The table lists the mean nearest-neighbour distance, density and maximum atomic spin moment of 17 crystals that contain manganese, as calculated with AM05 in SIESTA. Mean atomic masses are taken from the chemical formula and are not results of the calculations.

```
crystal      structure  mean nearest-neighbour distance (Å)  density (g/cm³)  max. spin moment of an atom (μB)  mean atomic mass (u)
Mn3CuF8           P2/m                                 2.02            4.303                              4.56                    32
MnSe       zinc blende                                 2.54            4.409                              4.55                    67
MnZnSeS            R3m                                 2.56            5.533                              4.35                    58
V2MnCdO7            C2                                 1.79            4.421                              4.23                    35
V2Mn2O7           C2/m                                 1.80            4.023                              4.21                    29
MnZnS2              Cm                                 2.32            3.842                              4.09                    46
MnAu         CsCl type                                 2.72           13.531                              3.74                   126
MnBi         NiAs type                                 2.82           10.022                              3.41                   132
MnNi2Sn        Heusler                                 2.59            9.035                              3.41                    73
MnInNi2        Heusler                                 2.59            8.922                              3.40                    72
MgMn         CsCl type                                 2.77            4.032                              3.36                    40
MnCo2Si        Heusler                                 2.41            7.759                              2.96                    50
Mn2NCl            P3m1                                 1.95            5.290                              2.94                    40
MnFe4Co3        P4/mmm                                 2.41            8.686                              2.67                    57
MnPbO4            Cmmm                                 1.94            7.605                              2.67                    54
Sr2ZrMnO6       P4/mmm                                 2.10            5.463                              2.65                    42
Mn3GaN           Pm-3m                                 2.02            7.947                              0.97                    50
```

MnAu has the highest density of the table, 13.531 g/cm³, and MnZnS2 the lowest, 3.842 g/cm³. Crystals with a higher mean atomic mass tend to have a higher density as well.

MnSe does not follow this tendency. Compared with MnCo2Si, it has the higher mean atomic mass (67 u against 50 u), but the lower density (4.409 g/cm³ against 7.759 g/cm³). The atoms of MnSe occupy more volume than those of MnCo2Si (25.217 Å³ against 10.748 Å³). This is why MnSe is the less dense crystal, even though its atoms are heavier.